# Density of states near the Fermi level, net spin moment per atom and work function in a set of films that contain iron

This table gives calculated values of the density of states near the Fermi level, net spin moment per atom and work function for 10 films that contain iron, with every calculation done in VASP at the PBEsol level.

| crystal | crystal structure | film | DOS within 0.2 eV of the Fermi level (states/eV per atom) | net moment per atom (μB) | work function (eV) |
|---|---|---|---|---|---|
| FeNi(100) | Pmmn | 3.8 Å | 1.1 | 1.79 | 4.35 |
| Fe2Au3(111) | – | 12 Å, Fe at the surface | 1.1 | 1.19 | 4.47 |
| TiAlFe2(110) | – | 8 Å, Ti at the surface | 1.0 | 0.25 | 4.90 |
| TiFeSb(110) | half-Heusler | 10.4 Å | 1.0 | 0.22 | 4.16 |
| AlFeCo2(010) | – | 8 Å, Al at the surface | 1.0 | 1.20 | 4.76 |
| Fe3Ni2(001) | – | 13 Å, Ni at the surface | 0.9 | 1.83 | 4.56 |
| FeCo2Cu(001) | – | 8 Å, Cu at the surface | 0.8 | 1.47 | 4.89 |
| Fe5Co(010) | Cmmm | 17.9 Å | 0.8 | 2.32 | 4.96 |
| FeCo(110) | CsCl type | 7.9 Å | 0.7 | 2.22 | 4.98 |
| TaFeO4(001) | P2_1/c | 10.2 Å | 0.4 | 0.81 | 5.76 |

In most cases, the crystals with a higher density of states near the Fermi level are the ones whose work function is smaller, so the two properties tend to change in opposite directions. One exception can be seen when comparing Fe2Au3(111) with TiFeSb(110). Although Fe2Au3(111) has the higher density of states near the Fermi level (1.1 states/eV per atom against 1.0 states/eV per atom), its work function of 4.47 eV is larger than that of TiFeSb(110), which is 4.16 eV. The same kind of deviation also appears for TiAlFe2(110) and Fe3Ni2(001). Although TiAlFe2(110) has the higher density of states near the Fermi level, with 1.0 states/eV per atom compared to 0.9 states/eV per atom for Fe3Ni2(001), its work function is larger, at 4.90 eV against 4.56 eV.